## Density, volume per atom and shortest interatomic distance for a set of elemental crystals

The table lists 7 elemental crystals with their density, volume per atom and shortest interatomic distance. We calculate all values with PBE in the unnamed code.

| crystal | structure | density (g/cm³) | volume per atom (Å³) | shortest distance (Å) |
|---|---|---|---|---|
| B | diamond | 2.16 | 8.3 | 1.754 |
| V | bcc | 6.28 | 13.5 | 2.596 |
| Hf | hcp | 13.15 | 22.6 | 3.139 |
| Ga | diamond | 4.55 | 25.4 | 2.548 |
| Li | diamond | 0.45 | 25.6 | 2.560 |
| Sn | I4_1/amd | 6.94 | 28.4 | 3.080 |
| Pb | fcc | 10.79 | 31.9 | 3.560 |

Crystals with a higher density mostly have a larger shortest interatomic distance as well. An exception is B against Li. Its density is higher (2.16 g/cm³ against 0.45 g/cm³), yet its shortest interatomic distance is smaller (1.754 Å against 2.560 Å). At the top of the density scale stands Hf, with 13.15 g/cm³. At the bottom stands Li, with 0.45 g/cm³.